Lattice parameter a and elastic constant C44 of crystals of space group P-31m that contain oxygen from calculation

Listed below are 11 crystals of space group P-31m that contain oxygen with their lattice parameter a and elastic constant C44, all calculated with PBEsol in the unnamed code.

```
crystal  a (Å)  C44 (GPa)
Y6O       6.18      29.76
Sc6O      5.63      39.84
SrBi2O6   5.57      34.90
SrSb2O6   5.30      40.05
CaIr2O6   5.24      41.82
CaRu2O6   5.20      41.58
CaRh2O6   5.16      43.47
Ti6NO2    5.10     106.72
ZrGe2O6   4.88     143.62
CaCo2O6   4.81      49.29
Mn2ZnO6   4.78      57.75
```

- Sorting by elastic constant C44 shows a tendency: the higher the elastic constant C44, the smaller the lattice parameter a, with some departures.
- Ti6NO2 and CaCo2O6 run against this tendency: Ti6NO2 has the higher elastic constant C44 of the two (106.72 GPa against 49.29 GPa), yet its lattice parameter a is larger (5.10 Å against 4.81 Å).
- Along the series CaCo2O6 4.81 Å, CaRh2O6 5.16 Å, CaIr2O6 5.24 Å, only one element changes, moving down its group, and the lattice parameter a rises at each step.
- Y6O has the largest lattice parameter a in the table, at 6.18 Å, and Mn2ZnO6 the smallest, at 4.78 Å.